Table: work function and mean nearest-neighbour distance of films that contain iridium

Below are the work function and mean nearest-neighbour distance of 14 films that contain iridium. All values come from PBE calculations run in Quantum ESPRESSO 7.5.

```
crystal,crystal structure,film,work function (eV),mean nearest-neighbour distance (Å)
PtIrO4(100),Cmmm,6.4 Å,6.822,1.992
ZrIr3(111),Cu3Au type,9.2 Å,4.730,2.748
CrCoIrPb(110),F-43m,4.5 Å,4.149,2.380
Nb2Co3Ir3(111),–,"9 Å, Co at the surface",4.510,2.563
Al3Ir(11-20),P6_3/mmc,10.7 Å,4.508,2.508
IrRu(110),P4/mmm,3.8 Å,5.259,2.564
IrTe2(100),–,"10 Å, Te at the surface",4.721,2.621
NbIrGe(010),Pnma,7.8 Å,4.584,2.520
PtIrSi2(001),P2_1/m,18.3 Å,4.710,2.413
NbIr3(111),Cu3Au type,4.5 Å,4.822,2.613
Ir4Ru2P3(111),–,"10 Å, Ru at the surface",4.587,2.398
IrSn4(110),Ccce,8.4 Å,4.180,2.694
In2Ir(010),Fddd,5.0 Å,4.252,2.676
PdIr2(100),I4/mmm,5.5 Å,4.919,2.634
```

Knowing the work function of a crystal here says little about its mean nearest-neighbour distance. PtIrO4(100) shows the largest work function in the table (6.822 eV). The smallest work function belongs to CrCoIrPb(110) (4.149 eV).